The mean nearest-neighbour distance, formation energy and density in this table belong to 8 crystals that contain platinum and result from calculations with SevenNet-0 in SevenNet 0.13.0. The mean atomic mass is not a result of the calculations. It follows directly from the formula.

```
crystal   structure  mean nearest-neighbour distance (Å)  mean atomic mass (u)  formation energy (eV/atom)  density (g/cm³)
Co3Cu4Pt       P3m1                                2.515                 78.26                        0.06             10.7
Cu5Pt          C2/m                                2.537                 85.47                       -0.06             11.2
PdPtSbI        P3m1                                2.773                137.54                       -0.26             10.0
Ni3PtGe4     Pmc2_1                                2.401                 82.71                       -0.35              9.5
NiPtGe           Pm                                2.412                108.80                       -0.37             12.6
Co7PtSi4       Pmm2                                2.318                 60.00                       -0.43              8.8
Ni3PtSi4         Pm                                2.328                 60.44                       -0.55              7.7
CaPtO3         Cmcm                                2.105                 56.63                       -1.61              7.9
```

- You can see a tendency for the density to be higher where the mean atomic mass is higher.
- Compare PdPtSbI and Cu5Pt: the mean atomic mass is 137.54 u for PdPtSbI and 85.47 u for Cu5Pt, while the density is 10.0 g/cm³ and 11.2 g/cm³. So PdPtSbI has the higher mean atomic mass but a lower density.
- The larger volume per atom of PdPtSbI explains why it is less dense than Cu5Pt despite its heavier atoms. Each atom of PdPtSbI occupies 22.9 Å³, compared with 12.6 Å³ in Cu5Pt.